Listed: substitution energy and change in volume per atom of 15 point defects in crystals that contain titanium. All values were calculated with SevenNet-l3i5 in SevenNet.

| crystal | crystal structure | defect | substitution energy (eV) | change in volume (%) |
|---|---|---|---|---|
| Ti4C3N | R-3m | S-doped, cell of 32 atoms | 1.594 | 2.62 |
| Ti4NbN5 | C2/m | O-doped, cell of 30 atoms | -1.156 | 0.56 |
| TiO | Pm-3m | N-doped, cell of 24 atoms | 2.820 | 0.47 |
| TiNbB2 | Amm2 | Mo-doped, cell of 28 atoms | 0.095 | -0.82 |
| TiTaSi4 | Amm2 | Ge-doped, cell of 30 atoms | 0.335 | 0.53 |
| TiSnO4 | I-4m2 | In-doped, cell of 30 atoms | 1.194 | 1.02 |
| TiO2 | Fd-3m | Ga-doped, cell of 24 atoms | 4.918 | -0.38 |
| TiAl6Mo | P4/mmm | Si-doped, cell of 32 atoms | -0.005 | -0.78 |
| TiSiO4 | C2 | B-doped, cell of 36 atoms | 3.259 | -4.03 |
| HfTi3C2N2 | P4/mmm | Ru-doped, cell of 32 atoms | 4.003 | -0.14 |
| BaSrTi2O6 | P4mm | F-doped, cell of 30 atoms | -0.743 | -0.19 |
| TiCr2 | cubic Laves | Nb-doped, cell of 24 atoms | 0.362 | 0.75 |
| TiAl3 | I4/mmm | Hf-doped, cell of 36 atoms | 0.159 | 1.02 |
| HfTi4N5 | R-3m | O-doped, cell of 40 atoms | -1.326 | 0.30 |
| Ba3Ti2TaO9 | P-3m1 | N-doped, cell of 30 atoms | 2.855 | 0.11 |

No clear relation between the substitution energy and the change in volume per atom is seen in this table. The energies listed are for neutral defects, with the pure elements as the source and sink of the exchanged atoms.